Calculations with PBE in the unnamed plane-wave code provided the maximum shift of a host atom and density of states near the Fermi level of the 13 tungsten vacancies listed here.

```
crystal,crystal structure,defect,max. shift of a host atom (Å),DOS within 0.4 eV of the Fermi level (states/eV per atom)
Nb2W3,Fmmm,"W vacancy (14-fold site), cell of 34 atoms",0.070,0.7
TiW7,P2/m,"W vacancy (site 3 of 4), cell of 31 atoms",0.062,0.7
WN,wurtzite,"W vacancy, cell of 35 atoms",0.271,0.6
TaWSe4,–,"W vacancy, sheet, cell of 35 atoms",0.243,0.5
W6MoN7,Cm,"W vacancy (site 3 of 6), cell of 41 atoms",0.135,0.4
HfNbW2C3,R3m,"W vacancy (6-fold site), cell of 27 atoms",0.105,0.4
WAs2,C2/m,"W vacancy, cell of 35 atoms",0.181,0.4
WMoN2,P6_3/mmc,"W vacancy, +0.75% biaxial strain in the (0001) plane, cell of 31 atoms",0.113,0.4
TiW2B6,R-3m,"W vacancy, cell of 35 atoms",0.128,0.4
VW2N3,Amm2,"W vacancy (site 1 of 2), cell of 29 atoms",0.089,0.3
TaW3Si8,I4/mmm,"W vacancy (site 1 of 2), cell of 23 atoms",0.045,0.3
W5Mo2C7,Cm,"W vacancy (site 4 of 5), cell of 41 atoms",0.147,0.2
W2Si3Ge,Amm2,"W vacancy (next to 2 Ge and 8 Si), cell of 35 atoms",0.169,0.2
```

No clear link between the density of states near the Fermi level and the maximum shift of a host atom is apparent in these data. The largest maximum shift of a host atom belongs to the W vacancy in WN (0.271 Å). The smallest belongs to the W vacancy in TaW3Si8 (0.045 Å).